The volume per atom and density of 13 crystals of space group R3m that contain sulfur were computed with MACE, using MACE-MPA-0, and are shown in the following table. One column, the mean atomic mass, comes from the formula rather than from the calculations.

| crystal | volume per atom (Å³) | density (g/cm³) | mean atomic mass (u) |
|---|---|---|---|
| CuCSN | 17.945 | 2.8 | 30.4 |
| Mg2SeSO2 | 15.095 | 3.5 | 31.9 |
| Mg5SeS4 | 24.051 | 2.3 | 32.9 |
| CuS | 18.095 | 4.4 | 47.8 |
| ScAgS2 | 21.376 | 4.2 | 54.2 |
| MgCdSeS | 26.636 | 3.9 | 61.9 |
| Zn4HgS5 | 21.457 | 4.8 | 62.2 |
| Zn5Hg2SeS6 | 22.439 | 5.3 | 71.4 |
| BiS3 | 25.912 | 4.9 | 76.3 |
| MgPbSeS | 23.924 | 5.9 | 85.6 |
| BaPbSO | 24.993 | 6.5 | 98.1 |
| ScAuTeS | 29.511 | 5.6 | 100.4 |
| CdHgTeS | 31.884 | 6.2 | 118.2 |

The volume per atom ranges from 15.095 Å³ for Mg2SeSO2 to 31.884 Å³ for CdHgTeS. As a rule, the mean atomic mass is higher where the volume per atom is larger, though the rule is not strict. The tendency does not hold for MgCdSeS and MgPbSeS. With 26.636 Å³ against 23.924 Å³, MgCdSeS has the larger volume per atom, but with 61.9 u against 85.6 u, its mean atomic mass is lower. Mg5SeS4 and MgPbSeS have nearly the same volume per atom (24.051 Å³ and 23.924 Å³) but clearly different mean atomic mass (32.9 u and 85.6 u).